Point defects in crystals that contain oxygen, with computed distance to the site's neighbours and maximum atomic spin moment

The following values of distance to the site's neighbours and maximum atomic spin moment were computed for 10 point defects in crystals that contain oxygen. All calculations were performed with LDA in CP2K.

| crystal | crystal structure | defect | mean distance to neighbours (Å) | max. spin moment of an atom (μB) |
|---|---|---|---|---|
| In2CdO4 | spinel | 25% Mg | 2.107 | 0.14 |
| GeSnO4 | I-4m2 | In-doped, cell of 30 atoms | 2.109 | 0.17 |
| SiGeO4 | I-4 | In-doped, +2.25% biaxial strain in the (001) plane, cell of 24 atoms | 2.006 | 0.20 |
| Ga2O3 | R-3c | 25% Cd | 2.237 | 0.21 |
| Zr2SiGeO8 | P-4m2 | Sb-doped, cell of 24 atoms | 1.967 | 0.42 |
| Al4CO4 | Cmc2_1 | 12.5% Pb | 2.248 | 0.45 |
| MgO2 | Pa-3 | Bi-doped, cell of 48 atoms | 2.330 | 0.48 |
| Si3GeO8 | Immm | Sb-doped, cell of 48 atoms | 2.027 | 0.56 |
| Sn2SeO3 | R-3m | P-doped, cell of 24 atoms | 2.524 | 0.63 |
| GeO2 | Pbcn | N-doped, cell of 24 atoms | 1.889 | 0.84 |

- The distance to the site's neighbours ranges from 1.889 Å for N-doped GeO2 to 2.524 Å for P-doped Sn2SeO3.
- When the distance to the site's neighbours is compared with the maximum atomic spin moment, no consistent pattern is found for these crystals.
- The 5 crystals that contain germanium have a mean distance to the site's neighbours of 2.000 Å, whereas the mean for the others is 2.289 Å.